Table of mean nearest-neighbour distance and density for crystals that contain ruthenium

Here we report calculated mean nearest-neighbour distance and density for 17 crystals that contain ruthenium. All values come from SevenNet-l3i5 calculations run in SevenNet.

<table>
<tr><th>crystal</th><th>mean nearest-neighbour distance (Å)</th><th>density (g/cm³)</th></tr>
<tr><td>Ru2SiGe (P4/mmm)</td><td>2.5846</td><td>9.46</td></tr>
<tr><td>RuPbO4 (Cmmm)</td><td>2.0185</td><td>7.92</td></tr>
<tr><td>PtRu2 (P-3m1)</td><td>2.6799</td><td>15.02</td></tr>
<tr><td>Pt2Ru3 (I4/mmm)</td><td>2.7113</td><td>15.63</td></tr>
<tr><td>TiTaCo2Ru2 (Imm2)</td><td>2.5289</td><td>10.95</td></tr>
<tr><td>Ru2MoB4 (Immm)</td><td>2.0178</td><td>8.58</td></tr>
<tr><td>RuMo7 (Im-3m)</td><td>2.7351</td><td>10.18</td></tr>
<tr><td>BaSr2Ru3O9 (Cmmm)</td><td>2.1565</td><td>6.51</td></tr>
<tr><td>Co2Ru2Si3Ge (Pm)</td><td>2.3546</td><td>7.53</td></tr>
<tr><td>PtRu2 (Immm)</td><td>2.6729</td><td>15.12</td></tr>
<tr><td>SrRuO3 (I4/mcm)</td><td>2.1231</td><td>6.26</td></tr>
<tr><td>MnRuAs (P-62m)</td><td>2.5258</td><td>8.59</td></tr>
<tr><td>HgRuP2 (R3m)</td><td>2.2256</td><td>7.24</td></tr>
<tr><td>Ti2AlRu3 (P4/mmm)</td><td>2.6409</td><td>8.23</td></tr>
<tr><td>Co3RuSi4 (R3)</td><td>2.3421</td><td>7.03</td></tr>
<tr><td>NaLaRu2O6 (Fm-3m)</td><td>2.1326</td><td>6.25</td></tr>
<tr><td>HfNbRu2O8 (P2/m)</td><td>2.0162</td><td>7.13</td></tr>
</table>

The density is highest for Pt2Ru3 (15.63 g/cm³) and lowest for NaLaRu2O6 (6.25 g/cm³). The density and the mean nearest-neighbour distance largely go together in this set: a higher density usually comes with a larger mean nearest-neighbour distance. Ru2MoB4 and Co3RuSi4 run against this pattern. Ru2MoB4 has the higher density (8.58 g/cm³ vs. 7.03 g/cm³), and still its mean nearest-neighbour distance, 2.0178 Å, is smaller than the 2.3421 Å found for Co3RuSi4.